Volume per atom and lattice parameter b for a set of crystals of space group Pnna

Using PBEsol in the unnamed plane-wave code, we obtained the volume per atom and lattice parameter b of 6 crystals of space group Pnna. The table shows them. The column for mean atomic mass is derived from the formula rather than calculated.

```
crystal,volume per atom (Å³),mean atomic mass (u),b (Å)
InCl2,30.59,61.91,9.8619
AlCl2,27.82,32.63,9.5499
GaCl2,26.50,46.87,9.4619
NbBiO4,13.81,60.98,11.6587
NbSbO4,13.60,46.44,11.8170
NbAsO4,13.28,38.64,11.6999
```

- A trend links the two properties. When the lattice parameter b is larger, the volume per atom is usually smaller.
- InCl2 and GaCl2 go against this trend. The lattice parameter b of InCl2 is larger (9.8619 Å against 9.4619 Å). Yet its volume per atom is larger: 30.59 Å³ against 26.50 Å³.
- Along AlCl2 9.5499 Å, GaCl2 9.4619 Å, InCl2 9.8619 Å, the lattice parameter b changes direction. The series differs in one element, which moves down its group.